## Table of mean nearest-neighbour distance and surface energy for films that contain indium

For 16 films that contain indium, mean nearest-neighbour distance and surface energy were calculated with PET-OMAD-S+D3(BJ) using UPET and are tabulated below.

```
crystal          crystal structure    film  mean nearest-neighbour distance (Å)  surface energy (J/m²)
In2S3(0001)                   R-3c   5.9 Å                                2.440                    0.6
Ga4InSb5(11-20)                R3m   4.4 Å                                2.620                    0.7
InAs(10-10)               wurtzite  14.9 Å                                2.595                    0.7
CuInS2(110)                  I-42d   5.8 Å                                2.265                    0.8
In2AsP(11-20)                  R3m   8.5 Å                                2.550                    0.8
Ga3In2P5(11-20)                R3m   5.9 Å                                2.379                    1.1
SrIn2P2(11-20)            P6_3/mmc   8.2 Å                                2.592                    1.1
Al2InP3(11-20)                P3m1   7.9 Å                                2.356                    1.1
Al5InP6(010)                    Cm  11.7 Å                                2.345                    1.3
YIn2N3(010)                   Immm   9.6 Å                                2.299                    1.4
ScInN2(110)                 P4/mmm   4.5 Å                                2.175                    1.5
YSc2In2N5(010)                Imm2   9.4 Å                                2.240                    1.5
InN(110)               zinc blende   7.1 Å                                2.098                    1.8
ScAlIn2N4(010)                  Cm   8.5 Å                                1.963                    1.9
Al2GaInN4(010)                  Cm   6.5 Å                                1.873                    2.2
YScInN3(11-20)                P3m1   5.0 Å                                2.159                    2.8
```

- The largest mean nearest-neighbour distance belongs to Ga4InSb5(11-20), at 2.620 Å. The smallest mean nearest-neighbour distance belongs to Al2GaInN4(010), at 1.873 Å.
- In most cases a crystal with a higher surface energy has a smaller mean nearest-neighbour distance.
- The trend does not hold for Ga3In2P5(11-20) and CuInS2(110). Ga3In2P5(11-20) has the higher surface energy, 1.1 J/m² against 0.8 J/m², but its mean nearest-neighbour distance is larger, 2.379 Å against 2.265 Å.
- Another exception: SrIn2P2(11-20) exceeds In2S3(0001) in surface energy (1.1 J/m² against 0.6 J/m²), while its mean nearest-neighbour distance of 2.592 Å is larger than the 2.440 Å of In2S3(0001).